Below are the density of states near the Fermi level and work function of 12 films with (110) faces that contain carbon. All values come from calculations with PBE in the unnamed code.

| crystal | crystal structure | film | DOS within 0.2 eV of the Fermi level (states/eV per atom) | work function (eV) |
|---|---|---|---|---|
| Hf3TiC2N2(110) | P4mm | 9.1 Å | 0.20 | 3.0 |
| ZrTiC2(110) | P4/mmm | 11.4 Å | 0.21 | 4.1 |
| Hf2TiCN2(110) | I4/mmm | 8.9 Å | 0.23 | 2.7 |
| Sr2La3C10(110) | – | 14 Å, Sr at the surface | 0.23 | 2.5 |
| HfC(110) | rock salt | 6.6 Å | 0.24 | 3.3 |
| Hf3CN2(110) | I4/mmm | 11.4 Å | 0.25 | 2.6 |
| Ti2CN(110) | P4/mmm | 12.9 Å | 0.32 | 3.5 |
| TiTaC2(110) | P4/mmm | 11.0 Å | 0.32 | 3.7 |
| LaC2(110) | I4/mmm | 8.4 Å | 0.34 | 2.4 |
| Ta2Nb4C3(110) | C2/m | 9.2 Å | 0.59 | 3.3 |
| Nb4V2C3(110) | C2/m | 6.0 Å | 0.93 | 3.2 |
| La3Ce2C10(110) | – | 14 Å, Ce at the surface | 1.11 | 2.6 |

- No crystal in the table has a density of states near the Fermi level above that of La3Ce2C10(110), which is 1.11 states/eV per atom, and none has one below that of Hf3TiC2N2(110), which is 0.20 states/eV per atom.
- The density of states near the Fermi level does not rise or fall with the work function in any consistent manner here.
- The 4 crystals that contain hafnium have a mean density of states near the Fermi level of 0.23 states/eV per atom. For the others, the mean is 0.51 states/eV per atom.